Net spin moment per atom and Fermi velocity calculated for crystals with the half-Heusler structure

The table below lists the net spin moment per atom and Fermi velocity of 7 crystals with the half-Heusler structure, all calculated with PBE in CP2K. The crystal structures had been relaxed beforehand with another method, PBEsol.

```
crystal  net moment per atom (μB)  mean Fermi velocity (×10⁵ m/s)
MnPtSb                      1.346                           7.660
MnNiSb                      1.333                           8.328
MnPtSn                      1.210                           5.398
CrNiSb                      1.022                           3.640
VWSi                        0.357                           3.416
VPtSi                       0.333                           1.655
CoMoSi                      0.238                           1.947
```

As a broad tendency, the crystals with the larger net spin moment per atom are also those with the higher Fermi velocity, but the tendency admits exceptions. The tendency does not hold for MnPtSb and MnNiSb. Here the crystal with the larger net spin moment per atom, MnPtSb (1.346 μB against 1.333 μB), has the lower Fermi velocity: 7.660 ×10⁵ m/s against 8.328 ×10⁵ m/s.

The net spin moment per atom spans a range from 0.238 μB for CoMoSi up to 1.346 μB for MnPtSb. Averaged over the 3 crystals that contain silicon, the net spin moment per atom comes to 0.309 μB, compared with 1.228 μB for the rest.